Comparing maximum gap near the Fermi level and maximum shift of a host atom among point defects in crystals that contain lead

The table summarizes rev-vdW-DF2 results from VASP for the maximum gap near the Fermi level and maximum shift of a host atom of 10 point defects in crystals that contain lead.

```
crystal	crystal structure	defect	max. gap near the Fermi level (eV)	max. shift of a host atom (Å)
PbS	P6_3mc	F interstitial, cell of 37 atoms	0.209	0.465
PbSe	rock salt	Pb vacancy, cell of 31 atoms	0.288	0.066
PbO	P4/nmm	O vacancy, −1.5% biaxial strain in the (001) plane, cell of 31 atoms	0.330	0.074
CdPbSeS	R3m	S vacancy, cell of 27 atoms	0.464	0.185
CdPbSe2	P3m1	Cd-on-Pb antisite (site 2 of 2), cell of 32 atoms	0.799	0.362
MgPb3O4	P4mm	O vacancy (4-fold site), cell of 31 atoms	1.012	0.147
SnPbO2	P4mm	Pb vacancy, cell of 31 atoms	1.044	0.190
PbBr2	P6_3mc	Br-on-Pb antisite, cell of 24 atoms	1.819	0.077
PbI2	CdI2 type	Pb vacancy, −3% biaxial strain in the (0001) plane, cell of 26 atoms	2.281	0.127
CdPbBr4	P2/m	Cd-on-Pb antisite, cell of 24 atoms	2.482	0.218
```

Of all entries, the Cd-on-Pb antisite in CdPbBr4 shows the largest maximum gap near the Fermi level, 2.482 eV, and the F interstitial in PbS the smallest, 0.209 eV. No obvious connection between the maximum gap near the Fermi level and the maximum shift of a host atom emerges from these values. On average, the maximum gap near the Fermi level comes to 0.517 eV for the 3 crystals that contain selenium and to 1.311 eV for the others.